So far I have finished 13 crystals of three elements. The table shows their Young's modulus and elastic constant C11, all calculated with LDA in SIESTA.

```
crystal                    Young's modulus (GPa)  C11 (GPa)
Hg6TeS5 (P31m)                             34.52      82.73
Mg3CdTe4 (P-43m)                           35.24      52.07
GaAuTe2 (I-42d)                            51.16      78.06
Bi2Te2S (R-3m)                             60.81      87.88
ZrSiC2 (P-6m2)                             95.38     272.39
CdHgS2 (P4/mmm)                            96.60     139.85
ZnTlF3 (cubic perovskite)                  99.81     153.33
LiAlCu2 (Heusler)                         139.08     144.23
ZrPbN2 (R-3m)                             266.22     331.65
BaWO3 (cubic perovskite)                  290.52     441.05
ReMoO6 (P4/mmm)                           332.71     677.55
TaCo6W (P-6m2)                            405.72     542.10
B2PN (P3m1)                               466.33     486.18
```

Broadly, a crystal with a higher Young's modulus also has a higher elastic constant C11 in these results. The trend fails for LiAlCu2 and ZrSiC2. LiAlCu2 leads in Young's modulus, 139.08 GPa to 95.38 GPa, and yet its elastic constant C11 of 144.23 GPa is lower than the 272.39 GPa of ZrSiC2.

I see a further case with B2PN and ReMoO6: B2PN has the higher Young's modulus (466.33 GPa, compared with 332.71 GPa for ReMoO6), but its elastic constant C11 is lower, at 486.18 GPa against 677.55 GPa. The mean elastic constant C11 differs between the two groups, at 75.19 GPa for the 4 crystals that contain tellurium and 354.26 GPa for all others. Of the crystals in the table, ReMoO6 has the highest elastic constant C11 (677.55 GPa) and Mg3CdTe4 the lowest elastic constant C11 (52.07 GPa).